## The shear modulus, mean nearest-neighbour distance and transverse speed of sound of crystals of space group Pm that contain sulfur

The following table gives the calculated shear modulus, mean nearest-neighbour distance and transverse speed of sound of 8 crystals of space group Pm that contain sulfur. The calculations were carried out with PET-MAD-S 1.6+D3(BJ) in UPET. Some of these crystals exist only on paper, and calculations of this kind do not show which of them can be made.

| crystal | shear modulus (GPa) | mean nearest-neighbour distance (Å) | transverse speed of sound (km/s) |
|---|---|---|---|
| Ba5Sr3Zn4S12 | 30 | 2.5880 | 2.6 |
| BaSr7Zn4S12 | 32 | 2.5560 | 2.8 |
| In4SeS3 | 21 | 2.5394 | 2.0 |
| Mg2Cd2TeSeS2 | 16 | 2.5272 | 2.0 |
| Mg7CdTe2Se2S4 | 18 | 2.5051 | 2.3 |
| Mg4TeSeS2 | 18 | 2.4961 | 2.4 |
| MgCd7Te2Se2S4 | 15 | 2.5725 | 1.7 |
| Mg3CdSe2S2 | 18 | 2.4905 | 2.3 |

Of all entries, the shear modulus of BaSr7Zn4S12 is the highest, with 32 GPa. The shear modulus of MgCd7Te2Se2S4 is the lowest, with 15 GPa. In general, a higher shear modulus is accompanied by a higher transverse speed of sound, although the relation is not strict. The tendency does not hold for In4SeS3 and Mg7CdTe2Se2S4. Here In4SeS3 has the higher shear modulus (21 GPa, against 18 GPa for Mg7CdTe2Se2S4), but its transverse speed of sound, 2.0 km/s, is lower than the 2.3 km/s found for Mg7CdTe2Se2S4. The 5 crystals that contain magnesium have a mean shear modulus of 17 GPa, while the mean for the remaining crystals is 28 GPa.